Crystals that contain silicon, with calculated formation energies

For 8 crystals that contain silicon, the formation energies were calculated with PBEsol in VASP 6.6.1 and collected in the table below. The mean atomic mass listed for each crystal followed from its formula and was not computed.

```
crystal      structure  mean atomic mass (u)  formation energy (eV/atom)
W2SiGeO8          Cmmm                  49.7                     −2.1400
Ti2PdPtSi4          Pm                  63.7                     −0.5764
Co2NiIrSi8        C2/m                  49.5                     −0.5581
Sc2SiGeO7         C2/m                  27.5                     −2.9517
ZrWSiC             R3m                  78.8                     −0.3750
CdNi2Si       P6_3/mmc                  64.5                     −0.3006
Ni3Pt2MoSi6       P4mm                  69.2                     −0.5132
CoSi              Pnma                  43.5                     −0.6240
```

Crystals with a higher formation energy tended to have a higher mean atomic mass as well. The tendency did not hold for Co2NiIrSi8 and W2SiGeO8. With a higher formation energy (−0.5581 eV/atom against −2.1400 eV/atom), Co2NiIrSi8 nevertheless had the lower mean atomic mass of the two (49.5 u against 49.7 u).